Listed below are 11 crystals that contain bismuth with their volume per atom and maximum zone-centre phonon frequency without LO shift. These are calculated values, obtained with MACE-MPA-0 in MACE. The mean atomic mass is simply derived from the formula and is not a calculated result.

| crystal | volume per atom (Å³) | mean atomic mass (u) | max. phonon at Γ, no LO shift (cm⁻¹) |
|---|---|---|---|
| TiRuBi2O6 (C2/m) | 13.0 | 66.29 | 557.6 |
| LiHf2BiO6 (R3) | 13.4 | 66.89 | 749.9 |
| ScBiO3 (R-3c) | 13.5 | 60.39 | 634.3 |
| Ni3CuBi2 (P-6m2) | 16.4 | 109.60 | 163.8 |
| FeMoBiP (P3m1) | 16.7 | 97.94 | 345.9 |
| LiCo6Bi4 (P-6m2) | 17.1 | 108.77 | 258.9 |
| CuBiSCl2 (Cmcm) | 22.8 | 75.10 | 328.1 |
| LiPd4Bi2P (P4/mmm) | 24.6 | 110.19 | 282.9 |
| KHf2BiS6 (P4/mmm) | 24.6 | 79.74 | 415.0 |
| AlGaBi2 (P-4m2) | 32.9 | 128.67 | 252.5 |
| Ge2Bi2Te5 (Cm) | 33.7 | 133.47 | 155.7 |

Crystals with a higher mean atomic mass tend, on the whole, to have a lower maximum zone-centre phonon frequency without LO shift. For LiHf2BiO6 and TiRuBi2O6 the tendency is reversed. The mean atomic mass is 66.89 u for LiHf2BiO6 and 66.29 u for TiRuBi2O6, while the maximum zone-centre phonon frequency without LO shift is 749.9 cm⁻¹ and 557.6 cm⁻¹, so that the maximum zone-centre phonon frequency without LO shift of LiHf2BiO6 is higher despite its higher mean atomic mass. The highest maximum zone-centre phonon frequency without LO shift belongs to LiHf2BiO6 (749.9 cm⁻¹), and the lowest maximum zone-centre phonon frequency without LO shift to Ge2Bi2Te5 (155.7 cm⁻¹).